The following table summarizes the formation energy and product of resistivity and mean free path of 15 crystals that contain silver, as calculated with Quantum ESPRESSO at the PBEsol level.

```
crystal,structure,formation energy (eV/atom),resistivity × mean free path (×10⁻¹⁶ Ω m²)
Ag2Sn,R-3m,0.042,9.809
NiAg2,I4/mmm,0.191,8.552
Al3Cu2Ag,P4/mmm,-0.121,8.582
Al3NiAg,P3m1,-0.318,15.426
TiAlAg2,P4mm,-0.171,10.981
Zr2Ag,I4/mmm,-0.126,14.188
AgAu3,Cu3Au type,-0.051,9.551
AgAu3,Pmm2,-0.030,8.959
MgAg,R-3m,-0.119,9.066
ZrAg,P4/nmm,-0.155,12.761
Ag3Pd,Cu3Au type,-0.051,9.752
Ag3Pt,Cu3Au type,0.018,9.500
AgMo3,Cu3Au type,0.386,7.380
Ti2CuAg,P4/mmm,-0.013,6.431
AgMo,Pmma,0.484,8.341
```

- The largest product of resistivity and mean free path in the table is found for Al3NiAg (15.426 ×10⁻¹⁶ Ω m²), and the smallest for Ti2CuAg (6.431 ×10⁻¹⁶ Ω m²).
- A larger product of resistivity and mean free path is generally accompanied by a lower formation energy, although the trend is not strict.
- This tendency does not hold for Ag2Sn and Al3Cu2Ag. Although Ag2Sn has the larger product of resistivity and mean free path of the two (9.809 ×10⁻¹⁶ Ω m² against 8.582 ×10⁻¹⁶ Ω m²), its formation energy, 0.042 eV/atom, is higher than that of Al3Cu2Ag, -0.121 eV/atom.
- A mean product of resistivity and mean free path of 11.663 ×10⁻¹⁶ Ω m² is obtained for the 3 crystals that contain aluminium, and one of 9.524 ×10⁻¹⁶ Ω m² for the remaining crystals.